### Values of maximum gap near the Fermi level and maximum atomic spin moment for point defects in crystals that contain aluminium

The maximum gap near the Fermi level and maximum atomic spin moment shown here for 14 point defects in crystals that contain aluminium come from mBJ calculations run in VASP. Before these calculations, all structures had been relaxed with PBE.

| crystal | crystal structure | defect | max. gap near the Fermi level (eV) | max. spin moment of an atom (μB) |
|---|---|---|---|---|
| Al2O3 | R-3c | W-doped, cell of 40 atoms | 3.868 | 2.72 |
| Al4GeO8 | C2/m | 25% Zn | 3.413 | 0.73 |
| ScAl3O6 | R3 | Zr-doped, cell of 40 atoms | 5.445 | 0.70 |
| InAlN2 | I-42d | Al vacancy, cell of 31 atoms | 1.060 | 0.54 |
| Al3GaO6 | R3 | 16.7% Si | 4.156 | 0.53 |
| LiAlW2O8 | P2 | Al interstitial, cell of 25 atoms | 2.017 | 0.46 |
| ScAlN2 | R-3m | Al vacancy, cell of 27 atoms | 1.328 | 0.37 |
| ScAl5N6 | R32 | 8.33% C | 2.673 | 0.35 |
| YAl2N3 | P-3m1 | Y vacancy, cell of 23 atoms | 0.838 | 0.34 |
| AlN | wurtzite | C-doped, cell of 36 atoms | 3.030 | 0.34 |
| Al4GaAsP4 | Cm | Al vacancy (site 1 of 4), cell of 29 atoms | 1.298 | 0.33 |
| GaAlN2 | P3m1 | Pb-doped, cell of 36 atoms | 1.710 | 0.23 |
| AlGaO3 | R32 | Zn-doped, cell of 40 atoms | 5.060 | 0.13 |
| Mg3Al2N4 | C2/c | 8.33% Na | 3.672 | 0.12 |

The maximum atomic spin moment ranges from 0.12 μB for Mg3Al2N4 with 8.33% Na up to 2.72 μB for W-doped Al2O3. The maximum atomic spin moment doesn't follow the maximum gap near the Fermi level in any obvious pattern across this table.